For this exercise we took 9 crystals of space group P6_3/m and calculated their Young's modulus and lattice parameter a with PET-OMat-S, using UPET 0.3.1. The results are in the table.

```
crystal   Young's modulus (GPa)    a (Å)
Sr3GaN3                   93.45   7.6197
Sr3AlN3                   85.04   7.6352
Si3N4                    302.04   7.6615
TlFe3S3                   21.04   8.6316
TlFe3Se3                  24.99   9.0559
Si3As4                    46.96  10.3173
Si3Sb4                    25.81  11.2255
Sn3As4                    24.04  11.2662
Ge3Sb4                    23.23  11.2918
```

Looking down the Young's modulus column, we found the largest value for Si3N4 (302.04 GPa) and the smallest for TlFe3S3 (21.04 GPa). The Young's modulus and the lattice parameter a tended to move in opposite directions. Crystals whose Young's modulus was higher mostly had a lattice parameter a that was smaller. Not all crystals followed this. Compared with TlFe3S3, Si3Sb4 had a higher Young's modulus, 25.81 GPa against 21.04 GPa, and still a larger lattice parameter a, 11.2255 Å against 8.6316 Å. The 3 crystals that contain nitrogen had a mean Young's modulus of 160.18 GPa. For the other crystals the mean was 27.68 GPa.